### A table of volume per atom, minimum optical phonon frequency and elastic constant C13 for crystals that contain gold

Below are calculated values of the volume per atom, minimum optical phonon frequency and elastic constant C13 for 18 crystals that contain gold, obtained with PBEsol in VASP.

| crystal | structure | volume per atom (Å³) | min. optical phonon at Γ (cm⁻¹) | C13 (GPa) |
|---|---|---|---|---|
| CsAuI3 | I4/mmm | 39.558 | 26 | 4 |
| AgAuI2 | R3m | 32.869 | 16 | 32 |
| AuIrTe2 | R-3m | 26.741 | 54 | 67 |
| CdAuSn2 | P-3m1 | 24.461 | 58 | 44 |
| Au3AsS3 | R3c | 20.596 | 29 | 33 |
| InAu2 | I4/mcm | 20.355 | 34 | 80 |
| Hf2CoAuSn2 | R3m | 19.918 | 87 | 89 |
| KNa2AuO2 | I4mm | 18.194 | 96 | 35 |
| InAg2Au | P3m1 | 18.108 | 47 | 87 |
| CuAuSn | I4/mmm | 17.737 | 37 | 93 |
| YAuO2 | R-3m | 16.167 | 95 | 101 |
| LiAu3O2 | R-3m | 15.818 | -106 | 83 |
| InCu2Au | P3m1 | 15.727 | 49 | 98 |
| FeAuPt2 | P4/mmm | 14.849 | 98 | 197 |
| InAuO2 | R-3m | 14.666 | 96 | 115 |
| TiCu2Au | P4/mmm | 14.036 | 123 | 134 |
| Cu3AuO2 | R-3m | 13.727 | 66 | 129 |
| Mn2CoAu | P4/mmm | 13.512 | 123 | 157 |

There is a general tendency for the elastic constant C13 to be higher where the minimum optical phonon frequency is higher. A counterexample is KNa2AuO2, whose minimum optical phonon frequency (96 cm⁻¹) is higher than that of CuAuSn (37 cm⁻¹) but whose elastic constant C13 (35 GPa) is lower than the value for CuAuSn (93 GPa).

For reading the phonon table, a negative frequency is the usual way of writing an imaginary one, and it tells us that the structure is not stable in the form considered here.